**Point defects in crystals that contain arsenic: defect formation energy, maximum shift of a host atom and outward shift of the neighbours**

Calculations with PBEsol in VASP 6.6.1 gave the defect formation energy, maximum shift of a host atom and outward shift of the neighbours of 8 point defects in crystals that contain arsenic, which are listed here.

| crystal | crystal structure | defect | defect formation energy (eV) | max. shift of a host atom (Å) | mean outward shift of neighbours (Å) |
|---|---|---|---|---|---|
| In4Sb3As | P-43m | Sb-on-As antisite, cell of 32 atoms | 0.1 | 0.143 | 0.14 |
| AlInBiAs | Pmm2 | In-on-Al antisite, cell of 32 atoms | 0.2 | 0.152 | 0.14 |
| CdAs2 | I4_122 | Cd-on-As antisite, cell of 24 atoms | 1.8 | 0.377 | 0.27 |
| GaIn4As2P3 | R3m | Ga-on-P antisite (site 2 of 3), cell of 30 atoms | 2.1 | 0.095 | 0.05 |
| AlGaAsP | Pmm2 | Ga-on-As antisite, cell of 32 atoms | 2.6 | 0.211 | 0.01 |
| AlInAs2 | P-4m2 | As vacancy, +2.4% biaxial strain in the (001) plane, cell of 31 atoms | 3.2 | 0.554 | −0.15 |
| Al6InAs2P5 | Imm2 | P vacancy (site 1 of 5), cell of 27 atoms | 3.9 | 0.763 | −0.12 |
| ZrCuSiAs | P4/nmm | Zr vacancy, cell of 31 atoms | 4.2 | 0.093 | −0.07 |

As a rule, though with exceptions, the crystals with a larger outward shift of the neighbours have a lower defect formation energy. The tendency does not hold for the Zr vacancy in ZrCuSiAs and the As vacancy in AlInAs2. Although the Zr vacancy in ZrCuSiAs has the larger outward shift of the neighbours, −0.07 Å compared with −0.15 Å, its defect formation energy of 4.2 eV is higher than the 3.2 eV of the As vacancy in AlInAs2. All defects are neutral, and their energies refer to atoms exchanged with the pure elements.